### Data set of crystals that contain zirconium with shear modulus, transverse speed of sound and elastic constant C11

In this table, 9 crystals that contain zirconium appear with their shear modulus, transverse speed of sound and elastic constant C11. None of the numbers were measured. All were calculated with MACE-MPA-0 in MACE 0.3.16.

```
crystal            structure  shear modulus (GPa)  transverse speed of sound (km/s)  C11 (GPa)
ZrTiCN                P4/mmm               166.36                               5.2     491.03
MgZrO3                   R-3                68.79                               3.9     262.47
ZrMoN2                 P-3m1               110.05                               3.7     376.28
ZrNbO4                  R-3m                83.30                               3.7     367.38
ZrHf4N5                 R-3m               128.48                               3.2     438.67
ZrSnO3      cubic perovskite                58.06                               3.2     285.13
ZrSnH4                  R-3m                45.08                               2.7     191.96
Zr3Hf2Se10              R-3m                43.21                               2.5     239.44
ZrHfN2O                 I4mm                30.47                               2.3     147.74
```

A higher shear modulus usually goes with a higher transverse speed of sound in this table, with some exceptions. Not every pair follows this. ZrHf4N5 has a higher shear modulus than MgZrO3, 128.48 GPa against 68.79 GPa, yet its transverse speed of sound is lower: 3.2 km/s against 3.9 km/s.